Calculated density and volume per atom of 7 crystals of two elements are given below. Method: r2SCAN+SOC. Program: the unnamed code. Mean atomic mass: from the formula, not from the calculations.

| crystal | density (g/cm³) | volume per atom (Å³) | mean atomic mass (u) |
|---|---|---|---|
| W2B (I4/mcm) | 17.09 | 12.256 | 126.2 |
| InSb (zinc blende) | 5.57 | 35.271 | 118.3 |
| GaSb (zinc blende) | 5.52 | 28.818 | 95.7 |
| SnSe2 (CdI2 type) | 5.51 | 27.779 | 92.2 |
| GaSe (R3m) | 4.60 | 26.845 | 74.3 |
| Mg2Sn (antifluorite) | 3.60 | 25.742 | 55.8 |
| ZrS2 (CdI2 type) | 3.62 | 23.763 | 51.8 |

As a tendency, mean atomic mass is higher in crystals whose density is higher. Compare ZrS2 and Mg2Sn: density 3.62 g/cm³ against 3.60 g/cm³, mean atomic mass 51.8 u against 55.8 u. Here the higher density comes with a mean atomic mass that is lower.